Calculated electron affinity and minimum direct gap for films that contain arsenic

This table reports the electron affinity and minimum direct gap of 12 films that contain arsenic, calculated with PBEsol using VASP 6.6.1. The geometries used here come from an earlier relaxation with PBE.

| crystal | crystal structure | film | electron affinity (eV) | minimum direct gap (eV) |
|---|---|---|---|---|
| AlAs(110) | zinc blende | 4.1 Å | 3.8 | 2.070 |
| AlGa2In3As3P3(10-10) | P31m | 12.3 Å | 4.0 | 0.977 |
| B6As2PN3(10-10) | P31m | 13.4 Å | 4.0 | 0.543 |
| AlIn4As5(010) | Cm | 8.6 Å | 4.1 | 0.928 |
| Al3AsN2(100) | Imm2 | 4.9 Å | 4.2 | 1.241 |
| ZnSnAsP(11-20) | R3m | 4.1 Å | 4.2 | 1.323 |
| In4SbAsP2(010) | Cm | 10.9 Å | 4.2 | 0.679 |
| AlInAsP(11-20) | R3m | 10.3 Å | 4.3 | 1.107 |
| As2Te3(100) | C2/m | 7.0 Å | 4.3 | 0.723 |
| GaAlAs2(11-20) | R3m | 10.2 Å | 4.4 | 0.981 |
| AlGaSbAs(11-20) | P3m1 | 6.3 Å | 4.7 | 0.862 |
| BAs(110) | zinc blende | 15.3 Å | 4.9 | 1.370 |

At the upper end of the range of minimum direct gap lies AlAs(110) with 2.070 eV, and at the lower end B6As2PN3(10-10) with 0.543 eV. Here the minimum direct gap and the electron affinity appear to be largely unrelated.